Crystals of space group P4/mmm that contain oxygen and their density and lattice parameter a

The following table gives the density and lattice parameter a of 8 crystals of space group P4/mmm that contain oxygen, as calculated with rVV10 in the unnamed plane-wave code. Unlike the other columns, the mean atomic mass was derived from the formula of each crystal rather than calculated.

| crystal | density (g/cm³) | a (Å) | mean atomic mass (u) |
|---|---|---|---|
| MgO | 2.110 | 2.828 | 20.2 |
| ZnO | 4.698 | 2.860 | 40.7 |
| CaCdO2 | 5.539 | 3.397 | 46.1 |
| ZnCdO2 | 7.147 | 3.258 | 52.4 |
| Ba2TiSnO6 | 6.418 | 4.118 | 53.7 |
| Sr2HfRuO6 | 6.756 | 4.077 | 55.1 |
| SrCdO2 | 6.179 | 3.545 | 58.0 |
| CdPbO2 | 9.052 | 3.575 | 87.9 |

- The lattice parameter a ranged from 2.828 Å for MgO to 4.118 Å for Ba2TiSnO6.
- On the whole, the lattice parameter a increased with the mean atomic mass, so that crystals with a higher mean atomic mass mostly had a larger lattice parameter a.
- An exception to this tendency was SrCdO2: its mean atomic mass was higher than that of Ba2TiSnO6 (58.0 u against 53.7 u), yet its lattice parameter a was smaller (3.545 Å against 4.118 Å).